For 9 films that contain chlorine, we calculated the ionisation energy, minimum direct gap and electron affinity with LAK, using VASP. The results are collected in the table below. We did not relax the structures with the same method: that step was done with PBEsol.

| crystal | crystal structure | film | ionisation energy (eV) | minimum direct gap (eV) | electron affinity (eV) |
|---|---|---|---|---|---|
| Ge4Cl(0001) | – | 13 Å, H-capped, Cl at the surface | 6.15 | 0.8 | 5.4 |
| Mg2AsCl(11-20) | R3m | 10.9 Å | 4.72 | 1.4 | 3.3 |
| LiAg2BrCl2(11-20) | P3m1 | 3.8 Å | 6.57 | 3.2 | 3.4 |
| PbCl2(100) | Pnma | 15.1 Å | 5.98 | 3.5 | 2.6 |
| Li3ICl2(100) | I4/mmm | 11.6 Å | 5.34 | 3.7 | 1.7 |
| NaCl(110) | rock salt | 7.9 Å | 6.73 | 5.1 | 1.6 |
| RbCl(110) | CsCl type | 11.0 Å | 5.87 | 5.1 | 0.7 |
| SrCl2(010) | – | 13 Å, Cl at the surface | 7.96 | 5.6 | 2.4 |
| CsHClF(010) | Ima2 | 3.4 Å | 6.95 | 5.8 | 1.2 |

Of all entries, CsHClF(010) has the largest minimum direct gap (5.8 eV), while Ge4Cl(0001) has the smallest (0.8 eV). As a rule, the electron affinity tends to be smaller where the minimum direct gap is larger. Against the tendency, the electron affinity of SrCl2(010) is larger than that of NaCl(110) (2.4 eV against 1.6 eV), even though SrCl2(010) has the larger minimum direct gap (5.6 eV against 5.1 eV).